**Young's modulus and longitudinal speed of sound of crystals that contain sulfur**

Below you'll find Young's modulus and longitudinal speed of sound of 8 crystals that contain sulfur, as calculated with PBEsol in VASP.

```
crystal	structure	Young's modulus (GPa)	longitudinal speed of sound (km/s)
FeSeS	Pmn2_1	280.2	7.0
Li4SeS	P4/mmm	71.4	5.8
Ca6Si2SO	C2/m	60.3	5.8
AlGaS3	Cc	59.0	4.7
PtTeS	F-43m	57.5	3.1
ZnHg2S3	I-4m2	54.9	3.7
NaLiS2	C2/m	49.1	5.1
RbKS	P4/nmm	20.9	3.3
```

There is a tendency for Young's modulus and longitudinal speed of sound to rise together: where the Young's modulus is higher, the longitudinal speed of sound is usually higher too. PtTeS goes against this: its Young's modulus is higher than that of NaLiS2 (57.5 GPa against 49.1 GPa), yet its longitudinal speed of sound is lower, 3.1 km/s against 5.1 km/s. The highest longitudinal speed of sound in the table belongs to FeSeS at 7.0 km/s, and the lowest to PtTeS at 3.1 km/s.